The table below lists the defect formation energy and maximum shift of a host atom of 8 point defects in crystals that contain sulfur, all calculated with PBEsol in Quantum ESPRESSO.

| crystal | crystal structure | defect | defect formation energy (eV) | max. shift of a host atom (Å) |
|---|---|---|---|---|
| Cd2SeS | R-3m | S-on-Se antisite, cell of 28 atoms | -0.17 | 0.072 |
| Ge6Te3SeS2 | P1 | Ge-on-S antisite (site 1 of 2), cell of 24 atoms | 1.37 | 0.104 |
| ZnHgS2 | P6_3mc | Cu interstitial, cell of 33 atoms | 1.51 | 0.174 |
| Hg6Te5S | P3m1 | S-on-Hg antisite (site 1 of 6), cell of 36 atoms | 1.98 | 0.573 |
| Cd3SeS2 | P31m | Se vacancy, cell of 35 atoms | 2.60 | 0.636 |
| Cd2HgS3 | P3m1 | S vacancy (site 6 of 6), cell of 35 atoms | 2.72 | 0.705 |
| Zn5CdS6 | P3m1 | S vacancy (site 2 of 6), cell of 47 atoms | 3.71 | 0.610 |
| Al2CS | Cm | Al vacancy (4-fold site), −1.6% biaxial strain in the (11-20) plane, cell of 31 atoms | 3.89 | 0.250 |

Of all the crystals in the table, the Al vacancy in Al2CS has the highest defect formation energy, at 3.89 eV, and the S-on-Se antisite in Cd2SeS has the lowest, at -0.17 eV. Crystals with a larger maximum shift of a host atom tend to have a higher defect formation energy as well. The tendency does not hold everywhere. Compared with the Al vacancy in Al2CS, the Se vacancy in Cd3SeS2 has a larger maximum shift of a host atom (0.636 Å against 0.250 Å) but a lower defect formation energy (2.60 eV against 3.89 eV). The 3 crystals that contain selenium have a mean defect formation energy of 1.27 eV, while the rest average 2.76 eV. These defects carry no charge, and their energies are calculated for atoms exchanged with the pure elements.